# Table of crystals that contain indium with their computed isotopically pure lattice thermal conductivity at 300 K and formation energy

Each row is one of 8 crystals that contain indium, and the columns give the isotopically pure lattice thermal conductivity at 300 K and formation energy. The numbers are calculated, using PET-MAD-S 1.6 as implemented in UPET.

```
crystal           lattice thermal conductivity at 300 K, single isotopes (W/(m K))  formation energy (eV/atom)
ScAlInN3 (P3m1)                                                                 10                      −1.122
Al2GaInN4 (P3m1)                                                                88                      −0.942
AlIn3As2P2 (R3m)                                                                21                      −0.423
In4AsP3 (P-4m2)                                                                 36                      −0.373
GaIn5P6 (P3m1)                                                                  38                      −0.372
GaIn5As6 (P3m1)                                                                 16                      −0.368
GaIn5Sb6 (P3m1)                                                                 10                      −0.215
GaIn5N6 (P3m1)                                                                  50                      −0.175
```

The formation energy and the isotopically pure lattice thermal conductivity at 300 K seem unrelated for these crystals, at least in any way the table makes clear.